## Data set: crystals that contain lithium and their mean nearest-neighbour distance and density

Below are 16 crystals that contain lithium. Their mean nearest-neighbour distance and density were computed at the SevenNet-l3i5 level with SevenNet. One column is not a calculated result. The mean atomic mass follows from the formula of each crystal.

```
crystal                    mean atomic mass (u)  mean nearest-neighbour distance (Å)  density (g/cm³)
Li2Nb2S3O3 (R3)                           34.39                                2.146             3.75
Li2InSn (Heusler)                         61.85                                2.965             5.12
Li2TaSbO6 (R-3)                           41.26                                2.001             6.30
LiZrNbAg (Pmm2)                           74.73                                2.698             6.73
Li2TaSbO6 (P4/m)                          41.26                                2.065             5.94
LiBr (rock salt)                          43.42                                2.758             3.44
Li2O3 (C2/m)                              12.38                                1.625             2.12
Li2VSe2 (Fmm2)                            44.55                                2.504             3.59
NaLiCu2O4 (P-1)                           27.63                                1.949             4.19
LiNbO3 (cubic perovskite)                 29.57                                2.159             3.87
LiFeS2 (P-3m1)                            31.73                                2.368             3.69
LiMgPtSn (F-43m)                          86.26                                2.814             8.35
Li2GaIr (F-43m)                           68.96                                2.600             8.47
NaLiSc4Au2O8 (P-1)                        45.73                                2.034             5.42
Li4Ti2SiSnO10 (P-4m2)                     23.90                                1.843             3.47
LiMg2Au (P-3m1)                           63.13                                2.781             5.61
```

There is a general trend between the mean nearest-neighbour distance and the mean atomic mass. It is not strict, but a larger mean nearest-neighbour distance mostly means a higher mean atomic mass. LiFeS2 and NaLiSc4Au2O8 run against this tendency. Although LiFeS2 has the larger mean nearest-neighbour distance (2.368 Å, compared with 2.034 Å for NaLiSc4Au2O8), its mean atomic mass of 31.73 u is lower than the 45.73 u of NaLiSc4Au2O8. Look at the column for the mean nearest-neighbour distance. Its largest entry, 2.965 Å, is that of Li2InSn. Its smallest entry, 1.625 Å, is that of Li2O3. The calculations describe the crystals, but not whether they can be made. Some of these crystals have never existed outside of calculations.